Crystals that contain silicon, calculated bulk modulus and formation energy

This page collects calculated bulk modulus and formation energy for 9 crystals that contain silicon. The calculations used PBE in GPAW.

| crystal | structure | bulk modulus (GPa) | formation energy (eV/atom) |
|---|---|---|---|
| Si6GeSn | P-42m | 75.4 | 0.082 |
| Ba6SiGeI4 | Fdd2 | 17.9 | −1.255 |
| SiS2 | I-42d | 24.9 | −0.626 |
| SiC | wurtzite | 214.6 | −0.241 |
| Si6SnPb | P-42m | 66.2 | 0.208 |
| VRuSi | half-Heusler | 182.2 | −0.239 |
| HfSiC2 | P-4m2 | 167.2 | 0.016 |
| Fe3Si | Fm-3m | 214.1 | −0.301 |
| Sc3GaSi | Pm-3m | 59.3 | −0.183 |

Sorting by formation energy does not bring any clear order into the bulk modulus.